### Table: band gap and mean nearest-neighbour distance of crystals of three elements

For 12 crystals of three elements, the band gap and mean nearest-neighbour distance were calculated with PBEsol+D3(BJ) in the unnamed code. The results are given below.

```json
[
  {"crystal": "HfTiC2", "structure": "Pmmn", "band gap (eV)": 0.0, "mean nearest-neighbour distance (Å)": 2.176},
  {"crystal": "HfTiSi2", "structure": "P2_1/m", "band gap (eV)": 0.0, "mean nearest-neighbour distance (Å)": 2.488},
  {"crystal": "Hg4Te3S", "structure": "P-43m", "band gap (eV)": 0.0, "mean nearest-neighbour distance (Å)": 2.641},
  {"crystal": "HfTiGe2", "structure": "P2_1/m", "band gap (eV)": 0.0, "mean nearest-neighbour distance (Å)": 2.580},
  {"crystal": "Sb2Te2S", "structure": "R3m", "band gap (eV)": 0.2, "mean nearest-neighbour distance (Å)": 2.868},
  {"crystal": "WMoS4", "structure": "P-6m2", "band gap (eV)": 0.6, "mean nearest-neighbour distance (Å)": 2.384},
  {"crystal": "AlAgO2", "structure": "R-3m", "band gap (eV)": 1.6, "mean nearest-neighbour distance (Å)": 1.949},
  {"crystal": "SrSnO3", "structure": "cubic perovskite", "band gap (eV)": 1.6, "mean nearest-neighbour distance (Å)": 2.184},
  {"crystal": "AlAgO2", "structure": "P6_3/mmc", "band gap (eV)": 1.6, "mean nearest-neighbour distance (Å)": 1.949},
  {"crystal": "GaInO3", "structure": "R32", "band gap (eV)": 1.7, "mean nearest-neighbour distance (Å)": 2.019},
  {"crystal": "AlInO3", "structure": "R32", "band gap (eV)": 2.6, "mean nearest-neighbour distance (Å)": 1.962},
  {"crystal": "ScGaO3", "structure": "R32", "band gap (eV)": 4.0, "mean nearest-neighbour distance (Å)": 1.981}
]
```

There is an inverse tendency: where the mean nearest-neighbour distance is larger, the band gap is usually smaller. The tendency does not hold for Sb2Te2S and HfTiC2. Although Sb2Te2S has a larger mean nearest-neighbour distance (2.868 Å against 2.176 Å), its band gap is larger (0.2 eV against 0.0 eV). Despite a similar mean nearest-neighbour distance of 1.949 Å for AlAgO2 (R-3m) and 1.981 Å for ScGaO3, the two differ in band gap: 1.6 eV against 4.0 eV.